Crystals that contain oxygen: mean nearest-neighbour distance, band gap and formation energy

This table contains calculated values of mean nearest-neighbour distance, band gap and formation energy for 15 crystals that contain oxygen. The calculations used LDA and were carried out in SIESTA 5.4.2.

```
crystal             mean nearest-neighbour distance (Å)  band gap (eV)  formation energy (eV/atom)
Pb4As2O (I4/mmm)                                 2.6277          0.000                      -0.254
HgO (rock salt)                                  2.3912          0.000                      -0.679
MnNiAs2O6 (R3m)                                  1.8855          0.316                      -1.358
ZnCd3O4 (Pm-3m)                                  2.2830          0.000                      -1.391
SnPbO2 (P4/nmm)                                  2.2645          0.348                      -1.417
MgPbI2O2 (Pmm2)                                  2.4144          0.000                      -1.586
HfIr2WO8 (Pmmm)                                  1.9691          0.000                      -2.200
Sr2TaBiO6 (P4/mmm)                               2.2095          0.000                      -2.704
Sr2TiPbO6 (P4/mmm)                               2.1242          0.506                      -2.858
BaNb2PbO6 (P4/mmm)                               2.1839          0.000                      -2.885
KNaTaNbO6 (Pmmm)                                 2.1280          1.716                      -3.031
BaZr2PbO6 (P4/mmm)                               2.2368          3.278                      -3.310
BaHf2PbO6 (P4/mmm)                               2.2149          3.440                      -3.403
Sr2ZrHfO6 (P4/mcc)                               2.1541          3.853                      -3.924
HfO2 (fluorite)                                  2.1607          3.741                      -3.981
```

Of the crystals in the table, 4 contain hafnium. Their mean band gap is 2.759 eV, compared with 0.560 eV for the others. Crystals with a larger band gap mostly have a lower formation energy. Compare SnPbO2 (band gap 0.348 eV, formation energy -1.417 eV/atom) with BaNb2PbO6 (band gap 0.000 eV, formation energy -2.885 eV/atom). Here the crystal with the larger band gap has the higher formation energy. Another exception occurs for MnNiAs2O6 relative to HfIr2WO8. Band gap: 0.316 eV for MnNiAs2O6, 0.000 eV for HfIr2WO8, so the band gap of MnNiAs2O6 is larger. Formation energy: -1.358 eV/atom for MnNiAs2O6, -2.200 eV/atom for HfIr2WO8, so the formation energy of MnNiAs2O6 is higher.